Crystals that contain lutetium: mean nearest-neighbour distance and band gap

For 9 crystals that contain lutetium, the table gives mean nearest-neighbour distance and band gap. The values come from HISS calculations run in the unnamed plane-wave code. The column of mean atomic mass is taken from the formulas alone.

| crystal | structure | mean atomic mass (u) | mean nearest-neighbour distance (Å) | band gap (eV) |
|---|---|---|---|---|
| Lu2TaN3O | Immm | 84 | 2.030 | 1.8 |
| LuVO4 | I4_1/amd | 48 | 1.779 | 5.4 |
| Lu2NiO4 | I4/mmm | 68 | 1.997 | 3.7 |
| Lu2C | R-3m | 121 | 2.416 | 0.0 |
| Lu3N2 | R-3m | 111 | 2.338 | 0.0 |
| LuGaO3 | R-3c | 59 | 1.992 | 6.9 |
| LuTe | WC type | 151 | 3.053 | 0.0 |
| Lu3Sb2S | P-3m1 | 133 | 2.901 | 0.0 |
| LuScV2O8 | I-4m2 | 37 | 1.768 | 5.2 |

The mean band gap is 4.6 eV among the 5 crystals that contain oxygen and 0.0 eV among the others. Crystals with a larger band gap mostly have a smaller mean nearest-neighbour distance. LuGaO3 and LuScV2O8 go against this: LuGaO3 has the larger band gap of the two (6.9 eV against 5.2 eV), yet its mean nearest-neighbour distance is larger, 1.992 Å against 1.768 Å.